### Bulk modulus, static permittivity and elastic constant C33 calculated for crystals of three elements

The following table contains calculated values of bulk modulus, static permittivity and elastic constant C33 for 15 crystals of three elements. The calculations were carried out in the unnamed code with PBE+D3(BJ).

| crystal | bulk modulus (GPa) | static relative permittivity | C33 (GPa) |
|---|---|---|---|
| Sc2I3Br3 (R3) | 13.82 | 8.8 | 21.4 |
| Sc2Br3Cl3 (R3) | 14.86 | 7.5 | 20.4 |
| Ca2BrCl3 (P3m1) | 16.70 | 5.4 | 17.4 |
| Sc2Br3F3 (R3) | 21.60 | 6.7 | 18.1 |
| Al2TeSe (R3m) | 27.91 | 9.5 | 33.8 |
| SiSnS4 (P-4m2) | 30.46 | 10.3 | 26.4 |
| SiGeS4 (P-4m2) | 33.32 | 8.6 | 27.7 |
| ZrSnS4 (P-3m1) | 37.48 | 25.2 | 37.2 |
| PtSnS4 (P3m1) | 43.50 | 15.0 | 32.5 |
| SiSeS (P3m1) | 44.37 | 13.6 | 37.2 |
| MoTeSe (R3m) | 52.85 | 17.9 | 61.0 |
| WMoSe4 (P-6m2) | 56.47 | 14.0 | 66.2 |
| WSeS (P-3m1) | 61.23 | 12.5 | 66.8 |
| WMoS4 (P-6m2) | 63.25 | 12.3 | 63.9 |
| YGaN2 (P-4m2) | 132.57 | 13.5 | 166.3 |

A higher elastic constant C33 mostly goes with a higher static permittivity in this table, but not in every case. An exception to this tendency is formed by WMoS4 and PtSnS4. The elastic constant C33 of WMoS4 is higher (63.9 GPa against 32.5 GPa), yet its static permittivity (12.3) is lower than that of PtSnS4 (15.0). For the 4 crystals that contain bromine, the static permittivity averages 7.1. The remaining crystals average 13.9. The highest static permittivity in the table is found for ZrSnS4 (25.2), and the lowest static permittivity for Ca2BrCl3 (5.4).